Sulfur vacancies in crystals that contain sulfur compared by defect formation energy, maximum shift of a host atom and outward shift of the neighbours

We report defect formation energy, maximum shift of a host atom and outward shift of the neighbours of 7 sulfur vacancies in crystals that contain sulfur, all computed with MACE-MPA-0 using MACE 0.3.16.

| crystal | crystal structure | defect | defect formation energy (eV) | max. shift of a host atom (Å) | mean outward shift of neighbours (Å) |
|---|---|---|---|---|---|
| ZnGa2S4 | I-4 | S vacancy, cell of 34 atoms | 2.8 | 0.5 | -0.11 |
| ZnGa4HgS8 | C2 | S vacancy (site 2 of 4), cell of 27 atoms | 2.7 | 0.5 | -0.15 |
| Zr2TeSeS2 | – | S vacancy (site 2 of 2), sheet, cell of 35 atoms | 2.6 | 0.4 | 0.40 |
| SiS | – | S vacancy, sheet, cell of 47 atoms | 1.0 | 0.4 | -0.22 |
| MgS | wurtzite | S vacancy, +1.6% biaxial strain in the (0001) plane, cell of 35 atoms | 4.7 | 0.4 | -0.31 |
| Na6LiAgS4 | C2/m | S vacancy (next to 1 Li), cell of 23 atoms | 3.9 | 0.3 | 0.16 |
| Al2CS | R-3m | S vacancy, cell of 27 atoms | 2.0 | 0.1 | 0.09 |

No clear trend links the maximum shift of a host atom to the defect formation energy for these crystals. The S vacancy in MgS has the highest defect formation energy (4.7 eV), the S vacancy in SiS the lowest (1.0 eV). The defects are neutral, and their energies refer to atoms exchanged with the pure elements.